Overview of crystals of space group Ima2 with calculated minimum direct gaps

The table lists the minimum direct gaps of 6 crystals of space group Ima2, calculated with SCAN in VASP. A relaxation with r2SCAN precedes these calculations and supplies the crystal structures. Unlike the other columns, the mean atomic mass requires no calculation beyond the formula.

```
crystal   mean atomic mass (u)  minimum direct gap (eV)
GaInTeSe                  97.8                      0.7
In2TeS                    97.3                      0.2
In2TeO                    93.3                      1.1
HfSiO4                    45.1                      5.0
SnSiO4                    35.1                      3.1
SiGeO4                    27.5                      4.9
```

In2TeS marks the lower end of the minimum direct gap values with 0.2 eV, and HfSiO4 the upper end with 5.0 eV. In general, the mean atomic mass falls as the minimum direct gap rises, although not in every case. GaInTeSe departs from this tendency: its minimum direct gap is larger than that of In2TeS (0.7 eV against 0.2 eV), yet its mean atomic mass is higher (97.8 u against 97.3 u).